# Change in volume per atom and distance to the site's neighbours in a set of point defects in crystals that contain hafnium

The following table holds calculated values. It gives the change in volume per atom and distance to the site's neighbours for 15 point defects in crystals that contain hafnium. The calculations used PBE+D3(BJ) in VASP.

| crystal | crystal structure | defect | change in volume (%) | mean distance to neighbours (Å) |
|---|---|---|---|---|
| HfNbS4 | P-3m1 | Ta-doped, cell of 24 atoms | 0.1 | 2.4824 |
| ZrHf3Se8 | P2/m | P-doped, cell of 24 atoms | -1.9 | 2.5506 |
| HfS3 | P2_1/m | 16.7% I, +1.5% biaxial strain in the (001) plane | 2.3 | 2.5648 |
| HfTiSn2S8 | P3m1 | In-doped, cell of 36 atoms | -1.0 | 2.5996 |
| HfSeS | P-6m2 | As-doped, cell of 24 atoms | 1.1 | 2.6075 |
| HfS2 | CdI2 type | Lu-doped, +3% biaxial strain in the (0001) plane, cell of 27 atoms | -1.7 | 2.6558 |
| Hf3Se2S4 | P-3m1 | 6.25% As | -0.8 | 2.6637 |
| ZrHfSnSe6 | P3m1 | Sc-doped, cell of 36 atoms | -1.0 | 2.6903 |
| ZrHfSe4 | P-3m1 | Cl-doped, cell of 36 atoms | -0.6 | 2.6922 |
| HfTiSe2S2 | P-3m1 | 12.5% Br | 2.6 | 2.6963 |
| Hf2Te3Se | P3m1 | Cl-doped, cell of 24 atoms | -0.4 | 2.7196 |
| Hf3Se5S | P3m1 | 20% As | -3.0 | 2.7263 |
| ZrHf3S8 | C2/m | 12.5% Br | 1.4 | 2.7575 |
| HfSiTe | P4/nmm | 12.5% Zr | -0.8 | 2.8411 |
| Hf4TeSe7 | Pm | 14.3% Bi | 1.6 | 3.0476 |

No crystal in the table has a change in volume per atom above that of HfTiSe2S2 with 12.5% Br, which is 2.6 %. None has a change in volume per atom below that of Hf3Se5S with 20% As, which is -3.0 %. No clear link between the change in volume per atom and the distance to the site's neighbours appears in this table.